**Germanium-doped crystals: substitution energy, change in volume per atom and distance to the site's neighbours from calculations**

What you see in the table are the substitution energy, change in volume per atom and distance to the site's neighbours of 19 germanium-doped crystals, calculated with PBEsol using VASP.

| crystal | crystal structure | defect | substitution energy (eV) | change in volume (%) | mean distance to neighbours (Å) |
|---|---|---|---|---|---|
| SiO2 | P6_322 | Ge-doped, cell of 36 atoms | 3.761 | 0.47 | 1.73 |
| Ba3SrSi8 | C2/m | Ge-doped, cell of 36 atoms | −0.121 | 0.47 | 2.48 |
| AlGaPN | Pm | Ge-doped, cell of 32 atoms | 2.125 | 4.11 | 2.40 |
| ZnAlPt6 | P4/mmm | Ge-doped, cell of 32 atoms | 1.595 | 0.37 | 2.75 |
| CaIn2Si2 | Cmm2 | Ge-doped, cell of 30 atoms | −0.414 | 0.24 | 2.78 |
| CsHgSb | P6_3/mmc | Ge-doped, cell of 24 atoms | 1.050 | −1.14 | 2.63 |
| Al2AsP | R3m | Ge-doped, +4.5% biaxial strain in the (0001) plane, cell of 28 atoms | 1.608 | −0.38 | 2.53 |
| AlN | wurtzite | Ge-doped, cell of 48 atoms | 4.772 | 1.17 | 2.01 |
| Ga2InBi2Sb | P3m1 | Ge-doped, cell of 24 atoms | 0.581 | 0.93 | 2.80 |
| LaMg4Si3 | P4/mmm | Ge-doped, cell of 32 atoms | −0.388 | 0.21 | 2.73 |
| Ga4As3N | P-43m | Ge-doped, cell of 32 atoms | 0.983 | 0.14 | 2.44 |
| PtBi2 | P31m | Ge-doped, cell of 27 atoms | 0.244 | −0.71 | 2.53 |
| Ga2PN | R3m | Ge-doped, cell of 28 atoms | 1.651 | 0.58 | 2.33 |
| CoCuSi4 | R-3m | Ge-doped, +4.5% biaxial strain in the (0001) plane, cell of 24 atoms | 0.360 | 0.43 | 2.64 |
| GaIn3O6 | R3 | Ge-doped, cell of 40 atoms | 1.029 | 0.70 | 1.95 |
| Cr3Ga | Pm-3n | Ge-doped, cell of 32 atoms | −0.417 | 0.11 | 2.54 |
| AlCuO2 | R-3m | Ge-doped, +0.8% biaxial strain in the (0001) plane, cell of 28 atoms | 5.501 | 1.62 | 1.95 |
| Al3Ni | Pmmm | Ge-doped, cell of 32 atoms | 0.272 | 0.26 | 2.78 |
| ZrHfSi2O8 | I-4m2 | Ge-doped, cell of 36 atoms | 3.733 | 1.26 | 1.73 |

In general, a larger distance to the site's neighbours comes with a lower substitution energy in this table, with some exceptions. Ge-doped ZnAlPt6 and Ge-doped Ba3SrSi8 go against the trend. Ge-doped ZnAlPt6 has the larger distance to the site's neighbours of the two (2.75 Å versus 2.48 Å), but its substitution energy of 1.595 eV is higher than the −0.121 eV we get for Ge-doped Ba3SrSi8. Look also at Ge-doped Ga2InBi2Sb and Ge-doped Cr3Ga. Here Ge-doped Ga2InBi2Sb has the larger distance to the site's neighbours, 2.80 Å against 2.54 Å, while its substitution energy, at 0.581 eV, is higher than that of Ge-doped Cr3Ga, which is −0.417 eV. Group the crystals into those that contain oxygen, 4 of them, and the others. The mean substitution energy is 3.506 eV for the first group and 0.927 eV for the second.

We treat the defects as neutral, and the energies refer to exchanging atoms with the pure elements.